### Table of density and lattice parameter a for crystals of space group I-42m that contain nitrogen

The table lists the density and lattice parameter a of 8 crystals of space group I-42m that contain nitrogen, calculated with PET-OMAD-S in UPET. We take the mean atomic mass from the formula. It is not a calculation result.

| crystal | density (g/cm³) | mean atomic mass (u) | a (Å) |
|---|---|---|---|
| CsRbHf2Cu2N4 | 6.82 | 75.85 | 5.28 |
| In4AsPN2 | 5.98 | 74.15 | 5.47 |
| Al4Ga4Sb6PN | 4.87 | 72.65 | 5.81 |
| Ga4AsPN2 | 5.40 | 51.60 | 5.02 |
| Al4As3N | 3.81 | 43.34 | 5.35 |
| Ga3AlN4 | 5.44 | 36.52 | 4.47 |
| Al4AsPN2 | 3.30 | 30.23 | 4.95 |
| GaAl3N4 | 4.01 | 25.84 | 4.41 |

In general, where the mean atomic mass is higher, the lattice parameter a is larger too. The trend fails for CsRbHf2Cu2N4 against Al4Ga4Sb6PN: CsRbHf2Cu2N4 leads in mean atomic mass (75.85 u against 72.65 u), but its lattice parameter a is smaller (5.28 Å against 5.81 Å).